A table of band gaps for crystals that contain tellurium

For 11 crystals that contain tellurium we list here the band gaps, which were obtained from calculations with GLLB-SC, carried out in GPAW 26.7.0. Before these calculations were made, the structures had been relaxed with a different method, PBEsol. Of the quantities in the table, only the mean atomic mass is not a calculated result, being given by the formula of each crystal.

| crystal | structure | mean atomic mass (u) | band gap (eV) |
|---|---|---|---|
| Pb2TeS | P3m1 | 144 | 0.5 |
| CdTe | P6_422 | 120 | 0.6 |
| Cd4Te3Se | Cc | 114 | 1.3 |
| Zn2Cd2TeSe2S | P3m1 | 84 | 1.1 |
| CaTe | rock salt | 84 | 3.0 |
| CaMgTe2 | P3m1 | 80 | 4.6 |
| Zn4Te2SeS | Pm | 78 | 1.9 |
| MgTe | P6_422 | 76 | 3.5 |
| K2Te | antifluorite | 69 | 5.3 |
| Mg2TeSe | P-4m2 | 64 | 4.0 |
| Be3Te2S | Cc | 52 | 3.1 |

The band gap and the mean atomic mass tend to run in opposite directions: where the band gap is larger, the mean atomic mass is mostly lower. Compare CaMgTe2 and Be3Te2S. Although the band gap of CaMgTe2 is larger (4.6 eV against 3.1 eV), its mean atomic mass (80 u) is higher than the 52 u of Be3Te2S.